Below are 8 crystals that contain silicon with their densities of states near the Fermi level. We computed them with LDA, using Quantum ESPRESSO. The relaxed structures come from PBE. The column with mean atomic mass needs no calculation. The formula fixes it.

| crystal | DOS within 0.2 eV of the Fermi level (states/eV per atom) | mean atomic mass (u) |
|---|---|---|
| Pd3PtSi4 (Pm) | 0.289 | 78.34 |
| CoNiPt2Si4 (Pm) | 0.282 | 77.52 |
| Ni3PtSi4 (Pm) | 0.301 | 60.44 |
| Ni3IrSi4 (R3) | 0.290 | 60.08 |
| CoNi3Si4 (R3) | 0.314 | 43.42 |
| CoNi3Si4 (Pm) | 0.291 | 43.42 |
| CoSi2 (fluorite) | 0.353 | 38.37 |
| TiSi (Cmmm) | 0.598 | 37.98 |

Of all crystals here, TiSi has the highest density of states near the Fermi level (0.598 states/eV per atom) and CoNiPt2Si4 the lowest density of states near the Fermi level (0.282 states/eV per atom). Where the mean atomic mass is higher, the density of states near the Fermi level is usually lower. Compare Pd3PtSi4 and CoNiPt2Si4. Pd3PtSi4 has a higher mean atomic mass (78.34 u, against 77.52 u for CoNiPt2Si4), but a higher density of states near the Fermi level (0.289 states/eV per atom, against 0.282 states/eV per atom). Compare CoSi2 and TiSi. Their mean atomic mass is almost the same, 38.37 u and 37.98 u, but the density of states near the Fermi level differs: 0.353 states/eV per atom against 0.598 states/eV per atom.